**Isotopically pure lattice thermal conductivity at 300 K and elastic constant C12 for a set of crystals of space group P4/mmm**

The table below lists the isotopically pure lattice thermal conductivity at 300 K and elastic constant C12 of 7 crystals of space group P4/mmm. All values were calculated with PBEsol in VASP.

| crystal | lattice thermal conductivity at 300 K, single isotopes (W/(m K)) | C12 (GPa) |
|---|---|---|
| Mg5ZnO6 | 21 | 62 |
| LuBi2BrO4 | 6 | 97 |
| LuBi2ClO4 | 6 | 102 |
| LuBi2IO4 | 5 | 88 |
| CsMg4P3 | 3 | 16 |
| CsCd4P3 | 1 | 19 |
| K2PtCl4 | 1 | 6 |

The isotopically pure lattice thermal conductivity at 300 K and the elastic constant C12 tend to go together in this table: a higher isotopically pure lattice thermal conductivity at 300 K usually comes with a higher elastic constant C12. Compare Mg5ZnO6 with LuBi2BrO4. Although Mg5ZnO6 has the higher isotopically pure lattice thermal conductivity at 300 K (21 W/(m K) versus 6 W/(m K)), its elastic constant C12 of 62 GPa is lower than the 97 GPa of LuBi2BrO4. Of the crystals in the table, 4 contain oxygen. Their mean isotopically pure lattice thermal conductivity at 300 K is 10 W/(m K), while the others average 2 W/(m K).